### The maximum gap near the Fermi level and substitution energy of gallium-doped crystals

The table below lists the maximum gap near the Fermi level and substitution energy of 11 gallium-doped crystals, which we calculate with LDA in CP2K 2026.2.

```
crystal   crystal structure                      defect  max. gap near the Fermi level (eV)  substitution energy (eV)
AlF3                   R-3c  Ga-doped, cell of 32 atoms                                 7.2                     4.086
Al2CdS4                 I-4  Ga-doped, cell of 35 atoms                                 2.8                     1.045
Si3Ge3N8                 C2  Ga-doped, cell of 28 atoms                                 3.2                     0.986
Al2CdSe4                I-4  Ga-doped, cell of 35 atoms                                 2.0                     0.762
Si3Ge                  Pmma  Ga-doped, cell of 32 atoms                                 0.2                     0.623
MgCdS2                 R-3m  Ga-doped, cell of 28 atoms                                 0.8                     0.427
SiGe                  I-4m2  Ga-doped, cell of 30 atoms                                 0.4                     0.426
Al3AsP2                Imm2  Ga-doped, cell of 30 atoms                                 1.4                     0.421
BSb             zinc blende  Ga-doped, cell of 54 atoms                                 0.7                     0.271
Al2SbAs                C222  Ga-doped, cell of 24 atoms                                 1.1                     0.238
GeBi2Te4               R-3m  Ga-doped, cell of 28 atoms                                 0.4                    -0.155
```

Where the substitution energy is higher, the maximum gap near the Fermi level is mostly larger too. Ga-doped Si3Ge and Ga-doped Al2SbAs go against this tendency: Ga-doped Si3Ge has the higher substitution energy (0.623 eV against 0.238 eV), yet its maximum gap near the Fermi level is smaller (0.2 eV against 1.1 eV). The maximum gap near the Fermi level ranges from 0.2 eV for Ga-doped Si3Ge to 7.2 eV for Ga-doped AlF3. Of the crystals in the table, 5 contain aluminium. Their mean maximum gap near the Fermi level is 2.9 eV, that of the others 1.0 eV. The defects are neutral, and their energies refer to atoms exchanged with the pure elements.